The table lists the mean nearest-neighbour distance and surface energy of 9 films with (010) faces, which we calculate with MEAM in LAMMPS 22 Jul 2025.

```
crystal	crystal structure	film	mean nearest-neighbour distance (Å)	surface energy (J/m²)
MgAl5(010)	C2/m	4.4 Å	2.7567	0.75
Cu5Pt(010)	Cmmm	10.8 Å	2.5544	1.27
Fe3Pd(010)	Cmmm	8.4 Å	2.4984	1.61
Cu2Pt(010)	P2_1/m	4.1 Å	2.4743	1.71
NiCu5(010)	C2/m	7.5 Å	2.4707	1.44
MnFe3(010)	Cmmm	6.0 Å	2.4699	2.14
Fe5Ni(010)	Cmmm	6.0 Å	2.4531	2.33
Fe2Co(010)	Fmmm	4.0 Å	2.3863	2.27
FeCo(010)	P2_1/m	6.0 Å	2.3657	2.28
```

The largest mean nearest-neighbour distance belongs to MgAl5(010), with 2.7567 Å. At the other end, the mean nearest-neighbour distance of FeCo(010) is smallest, with 2.3657 Å. In most cases, the crystal with the larger mean nearest-neighbour distance has the lower surface energy. Fe3Pd(010) departs from this trend: its mean nearest-neighbour distance is larger than that of NiCu5(010) (2.4984 Å against 2.4707 Å), yet its surface energy is higher (1.61 J/m² against 1.44 J/m²). NiCu5(010) and MnFe3(010) have nearly the same mean nearest-neighbour distance (2.4707 Å and 2.4699 Å), but their surface energy differs clearly (1.44 J/m² against 2.14 J/m²).